Using the unnamed code with r2SCAN+rVV10, I obtained Poisson's ratio, Young's modulus and elastic constant C44 for 12 crystals that contain boron. These are listed in the table.

| crystal | structure | Poisson's ratio | Young's modulus (GPa) | C44 (GPa) |
|---|---|---|---|---|
| BN | R3m | 0.2166 | 248 | 7 |
| Pb3BPO3 | P6_3/mmc | 0.3011 | 68 | 17 |
| InBO3 | R-3c | 0.3098 | 205 | 75 |
| VB2 | P6_3/mmc | 0.1583 | 569 | 253 |
| GaBO3 | R-3c | 0.2699 | 304 | 97 |
| TaB2 | P6_3/mmc | 0.1736 | 584 | 267 |
| WB2 | P6_3/mmc | 0.2173 | 578 | 244 |
| CrB2 | P6_3/mmc | 0.1660 | 603 | 251 |
| BN | P-6m2 | 0.2178 | 247 | 7 |
| Ba3BPO3 | P6_3/mmc | 0.2475 | 77 | 25 |
| BP | R3m | 0.2281 | 114 | 5 |
| MoB2 | P6_3/mmc | 0.1996 | 569 | 235 |

Crystals with a higher elastic constant C44 mostly have a higher Young's modulus as well. This does not hold for Ba3BPO3 and BN (R3m). Although Ba3BPO3 has the higher elastic constant C44 (25 GPa against 7 GPa), its Young's modulus of 77 GPa is lower than that of BN (R3m), 248 GPa. The highest Young's modulus in the table belongs to CrB2 (603 GPa), the lowest to Pb3BPO3 (68 GPa).